The table lists the distance to the site's neighbours, substitution energy and change in volume per atom of 11 copper-doped crystals. All values were calculated with r2SCAN in the unnamed code.

| crystal | crystal structure | defect | mean distance to neighbours (Å) | substitution energy (eV) | change in volume (%) |
|---|---|---|---|---|---|
| ZrNi2Si2 | I4/mmm | Cu-doped, cell of 25 atoms | 2.30 | 0.7 | 0.5 |
| CaF2 | fluorite | Cu-doped, cell of 24 atoms | 2.28 | 8.2 | -1.6 |
| ZnGeN2 | Pna2_1 | Cu-doped, cell of 32 atoms | 2.03 | 2.3 | -0.2 |
| NaZnAs | P4/nmm | Cu-doped, cell of 24 atoms | 2.55 | 0.5 | -1.4 |
| Mg4Pd3 | R-3 | Cu-doped, cell of 28 atoms | 2.95 | 1.3 | -0.1 |
| ZnGaAu | P-62m | Cu-doped, cell of 27 atoms | 2.58 | 0.2 | -2.1 |
| ZrAg5 | P4/mmm | Cu-doped, cell of 24 atoms | 2.92 | 0.2 | -1.2 |
| Pt5Rh | P4/mmm | Cu-doped, cell of 54 atoms | 2.72 | -0.3 | -0.4 |
| ZnCd3Te2S2 | Cmm2 | Cu-doped, cell of 32 atoms | 2.46 | 1.6 | -0.8 |
| InAg3 | Cu3Au type | Cu-doped, cell of 32 atoms | 2.91 | 0.3 | -1.0 |
| Mg2ZnO3 | P-3m1 | Cu-doped, cell of 48 atoms | 2.12 | 5.0 | 0.0 |

There is a trend in the table. Crystals with a larger distance to the site's neighbours tend to have a lower substitution energy. Compare Cu-doped Mg4Pd3 with Cu-doped ZnGaAu. The distance to the site's neighbours is larger for Cu-doped Mg4Pd3 (2.95 Å) than for Cu-doped ZnGaAu (2.58 Å). But the substitution energy of Cu-doped Mg4Pd3 (1.3 eV) is higher than that of Cu-doped ZnGaAu (0.2 eV). Cu-doped CaF2 and Cu-doped ZnGeN2 do not follow the trend either. The substitution energy of Cu-doped CaF2 (8.2 eV) is higher than the substitution energy of Cu-doped ZnGeN2 (2.3 eV). This is even though the distance to the site's neighbours of Cu-doped CaF2 (2.28 Å) is larger than that of Cu-doped ZnGeN2 (2.03 Å). The substitution energy is highest for Cu-doped CaF2, at 8.2 eV. It is lowest for Cu-doped Pt5Rh, at -0.3 eV. All defects here are neutral. The energies assume that atoms are exchanged with the pure elements.